This table holds calculated formation energies for 8 crystals of space group I4mm that contain oxygen. The calculations used SevenNet-0 and were run in SevenNet 0.13.0. Mean atomic masses are taken from the formulas and are not calculated results.

```json
[
  {"crystal": "Sr3ZrIrO7", "formation energy (eV/atom)": -2.4657, "mean atomic mass (u)": 55},
  {"crystal": "Ba2SrCaTi4O12", "formation energy (eV/atom)": -3.1445, "mean atomic mass (u)": 39},
  {"crystal": "K2La2ZrSn3O12", "formation energy (eV/atom)": -2.4100, "mean atomic mass (u)": 50},
  {"crystal": "Zr2HfSnPb4O12", "formation energy (eV/atom)": -2.2401, "mean atomic mass (u)": 75},
  {"crystal": "ZrSnPb2O6", "formation energy (eV/atom)": -1.9572, "mean atomic mass (u)": 72},
  {"crystal": "ZrTiPb2O6", "formation energy (eV/atom)": -2.3984, "mean atomic mass (u)": 65},
  {"crystal": "HfRuPb2O6", "formation energy (eV/atom)": -1.7583, "mean atomic mass (u)": 79},
  {"crystal": "TiNbPb2O6", "formation energy (eV/atom)": -2.1520, "mean atomic mass (u)": 65}
]
```

Crystals with a higher mean atomic mass mostly have a higher formation energy as well. The tendency does not hold for Sr3ZrIrO7 and K2La2ZrSn3O12. With 55 u against 50 u, Sr3ZrIrO7 has the higher mean atomic mass, but its formation energy, -2.4657 eV/atom, is lower than that of K2La2ZrSn3O12, -2.4100 eV/atom. Crystals that contain lead (5 of them) average -2.1012 eV/atom in formation energy, while the others average -2.6734 eV/atom.